The table below lists the elastic constant C11, maximum zone-centre phonon frequency without LO shift, minimum optical phonon frequency and transverse speed of sound of 11 crystals of space group P-3m1, all calculated with PET-OMAD-S in UPET.

| crystal | C11 (GPa) | max. phonon at Γ, no LO shift (cm⁻¹) | min. optical phonon at Γ (cm⁻¹) | transverse speed of sound (km/s) |
|---|---|---|---|---|
| TaMo3N4 | 549.9 | 614 | 105.5 | 4.281 |
| La2SO2 | 162.4 | 328 | 78.8 | 2.683 |
| Y3Mg2Zn | 89.7 | 239 | 69.4 | 2.361 |
| Lu2ScZn9 | 142.0 | 217 | 42.8 | 2.060 |
| Cu5PdSn6 | 121.8 | 232 | 47.9 | 2.015 |
| In3Pd2 | 143.8 | 185 | 87.4 | 1.977 |
| CuPdSb2 | 127.7 | 220 | 95.8 | 1.835 |
| Pd3Si2 | 212.2 | 292 | 94.5 | 1.742 |
| SnPb2Se3 | 76.2 | 142 | 41.6 | 1.696 |
| PdPtTe2 | 144.1 | 176 | 65.1 | 1.468 |
| CsAu3Se2 | 26.6 | 248 | 34.5 | 0.815 |

The two ends of the range in elastic constant C11 are marked by TaMo3N4, with 549.9 GPa, and by CsAu3Se2, with 26.6 GPa. The minimum optical phonon frequency and the elastic constant C11 broadly rise together. Where the minimum optical phonon frequency is higher, the elastic constant C11 is usually higher too. A counterexample is provided by Y3Mg2Zn, whose minimum optical phonon frequency of 69.4 cm⁻¹ is higher than the 42.8 cm⁻¹ of Lu2ScZn9, while its elastic constant C11 of 89.7 GPa is lower than that of Lu2ScZn9, which is 142.0 GPa. Another such case concerns CuPdSb2 and La2SO2. Of the two, CuPdSb2 has the higher minimum optical phonon frequency, 95.8 cm⁻¹ as opposed to 78.8 cm⁻¹. Even so, its elastic constant C11 is lower, with 127.7 GPa for CuPdSb2 and 162.4 GPa for La2SO2.